## A table of effective hole mass and band gap for crystals that contain zinc

I calculated the effective hole mass and band gap of 9 crystals that contain zinc with PBE, using Quantum ESPRESSO, and the values are collected below. The mean atomic mass is taken from the formula and is not an output of the calculations.

| crystal | structure | hole mass (mₑ) | band gap (eV) | mean atomic mass (u) |
|---|---|---|---|---|
| CaZnC2O6 | R-3 | 2.344 | 3.96 | 22.55 |
| Zn3P2O8 | C2/c | 3.435 | 3.46 | 29.70 |
| Sc3Zn2InO8 | Cm | 1.055 | 2.26 | 36.32 |
| MgZn7S8 | P3m1 | 0.466 | 2.18 | 46.15 |
| ScZn3InO6 | R3m | 1.474 | 1.31 | 41.08 |
| Zn7Te2Se2S3 | Imm2 | 0.375 | 0.87 | 69.07 |
| Li4Zn4As3P | P-43m | 0.136 | 0.75 | 45.42 |
| ZnCdTe2 | P-4m2 | 0.153 | 0.73 | 108.25 |
| ZnCdSiS4 | Imma | 1.170 | 0.58 | 47.73 |

The effective hole mass ranges from 0.136 mₑ for Li4Zn4As3P to 3.435 mₑ for Zn3P2O8. Most crystals with a higher mean atomic mass have a smaller effective hole mass. One exception is Zn7Te2Se2S3: its mean atomic mass is higher than that of Li4Zn4As3P (69.07 u against 45.42 u), yet its effective hole mass is larger (0.375 mₑ against 0.136 mₑ). Averaged over the 4 crystals that contain oxygen, the effective hole mass is 2.077 mₑ, against 0.460 mₑ for the rest.